### The density and mean nearest-neighbour distance of crystals of space group P4/mmm

For this comparison I took 11 crystals of space group P4/mmm and calculated their density and mean nearest-neighbour distance with MACE-MPA-0, using MACE 0.3.16.

```
crystal     density (g/cm³)  mean nearest-neighbour distance (Å)
Ni4AgAuSn2           10.934                               2.6756
NbAl6Mo               4.849                               2.6569
NaSnBi2               7.872                               3.4573
HfAlNi6               9.541                               2.5271
La2VNiO6              6.645                               2.0770
La2VRuO6              6.975                               2.1381
Y2TiMnO6              5.272                               2.0781
BaZr2SnO6             5.887                               2.2797
NbPbNO2               8.244                               2.2252
LaLu2YO6              7.514                               2.2704
Cd2TeS                6.363                               2.9095
```

The density tells me little about the mean nearest-neighbour distance here. The two do not seem to be related in any clear way. The densities range from 4.849 g/cm³ for NbAl6Mo up to 10.934 g/cm³ for Ni4AgAuSn2.